### Crystals that contain zinc: calculated band gap and formation energy

The table below lists the band gap and formation energy of 10 crystals that contain zinc. All values were calculated with PBE in GPAW 26.7.0.

| crystal | band gap (eV) | formation energy (eV/atom) |
|---|---|---|
| ZnSiN2 (P-6m2) | 0.000 | 0.1063 |
| Zn3CuAg (P3m1) | 0.000 | 0.0102 |
| ZnNi (P4/mmm) | 0.000 | -0.2515 |
| SrZnPdPb2 (I-4m2) | 0.000 | -0.3213 |
| Zn6Se5S (C2/m) | 0.000 | -0.4163 |
| MgZn5Hg2Te8 (P3m1) | 0.362 | -0.4259 |
| Zn3Sn5SeS7 (P3m1) | 0.180 | -0.4554 |
| ZnPbSeS (R3m) | 1.035 | -0.5099 |
| ZnCd2TeSeS (Pmm2) | 0.446 | -0.5726 |
| Mg3ZnO4 (P4/mmm) | 2.490 | -2.3351 |

Broadly speaking, the formation energy decreases as the band gap increases in this set, so that a larger band gap generally means a lower formation energy. The trend does not hold for MgZn5Hg2Te8 and Zn3Sn5SeS7. Although the band gap of MgZn5Hg2Te8 is larger (0.362 eV compared with 0.180 eV), its formation energy of -0.4259 eV/atom is higher than the -0.4554 eV/atom of Zn3Sn5SeS7.

Whether all of these crystals can be made is a question that calculations of this kind do not answer. Some of them exist only on paper.